## Overview of substitution energy and maximum gap near the Fermi level in platinum-doped crystals

The table below lists the substitution energy and maximum gap near the Fermi level of 9 platinum-doped crystals, all calculated with PBEsol in VASP.

```
crystal,crystal structure,defect,substitution energy (eV),max. gap near the Fermi level (eV)
ZrO2,P2_1/c,"Pt-doped, cell of 24 atoms",9.93,2.1
LiNbO3,R3c,"Pt-doped, cell of 40 atoms",9.06,1.7
Al2O3,R-3c,"Pt-doped, cell of 40 atoms",9.05,2.4
LiZn3SbO6,R-3c,"Pt-doped, cell of 44 atoms",6.34,1.0
Ge3N4,P6_3/m,"Pt-doped, cell of 28 atoms",4.85,0.4
Rh2O3,R-3c,"Pt-doped, cell of 40 atoms",1.86,0.5
CdSiP2,I-42d,"Pt-doped, cell of 40 atoms",0.21,0.4
CuH,wurtzite,"Pt-doped, cell of 36 atoms",0.01,0.7
Y2CoAgSb2,R3m,"Pt-doped, cell of 24 atoms",-1.40,0.5
```

Averaged over the 5 entries that contain oxygen, the maximum gap near the Fermi level comes to 1.5 eV, against 0.5 eV for the remaining crystals. A larger maximum gap near the Fermi level tends to go with a higher substitution energy, although not in every case. One exception is Pt-doped CuH against Pt-doped Ge3N4: Pt-doped CuH has the larger maximum gap near the Fermi level (0.7 eV against 0.4 eV), yet its substitution energy is lower, at 0.01 eV compared with 4.85 eV. For the defect energies, the defects are neutral and the pure elements serve as the source and sink of atoms.